# Minimum direct gaps of crystals that contain tin

Using GPAW at the HSE06@PBE level, we obtain the minimum direct gaps for 11 crystals that contain tin. The table below summarizes them. The geometries rest on r2SCAN, with which we relax each crystal before the calculations reported here. The mean atomic mass does not come from the calculations. It follows directly from the formula.

| crystal | structure | minimum direct gap (eV) | mean atomic mass (u) |
|---|---|---|---|
| CsSnI2Br | Pmmm | 2.2 | 117 |
| Tl2SnAs2S6 | P-3 | 1.8 | 79 |
| SnBrCl | Cmmm | 2.6 | 78 |
| ZnSn2PbO6 | R3 | 3.3 | 61 |
| ZnSnO2 | Pmmn | 2.1 | 54 |
| GeSnO4 | Cmmm | 2.9 | 43 |
| SnSiO4 | Pmmm | 3.7 | 35 |
| SnSiO4 | Cmmm | 4.1 | 35 |
| ZrSi2Ge4SnO16 | Cm | 4.0 | 34 |
| Si2SnN4 | P2_1/m | 3.8 | 33 |
| CsKSnH6O6 | R3 | 5.5 | 26 |

Crystals with a higher mean atomic mass mostly have a smaller minimum direct gap. One exception concerns SnBrCl and ZnSnO2: SnBrCl has the higher mean atomic mass, 78 u compared with 54 u, but its minimum direct gap, 2.6 eV, is larger than the 2.1 eV of ZnSnO2. Likewise, SnSiO4 (Cmmm) reaches a higher mean atomic mass than Si2SnN4 (35 u versus 33 u) and still has a larger minimum direct gap, with 4.1 eV against 3.8 eV. For the 7 crystals that contain oxygen, the minimum direct gap averages 3.7 eV. The remaining crystals average 2.6 eV.